## Table of cohesive energies for crystals of two elements

This entry holds the cohesive energies of 7 crystals of two elements, as calculated with PBEsol in VASP 6.6.1. Structural relaxation was done beforehand with HSE06. Unlike the other columns, the mean atomic mass is taken from the formula rather than calculated.

```
crystal,structure,cohesive energy (eV/atom),mean atomic mass (u)
InI,Cmcm,2.57,121
MgSe,rock salt,3.62,52
Cu3P,ReO3 type,3.66,55
Na3P,ReO3 type,2.04,25
InBr,Cmcm,2.77,97
SrO,NiAs type,5.32,52
InCl,Cmcm,2.96,75
```

SrO has the highest cohesive energy here, at 5.32 eV/atom, and Na3P the lowest, at 2.04 eV/atom. Cohesive energy and mean atomic mass do not appear to be connected in any clear way here.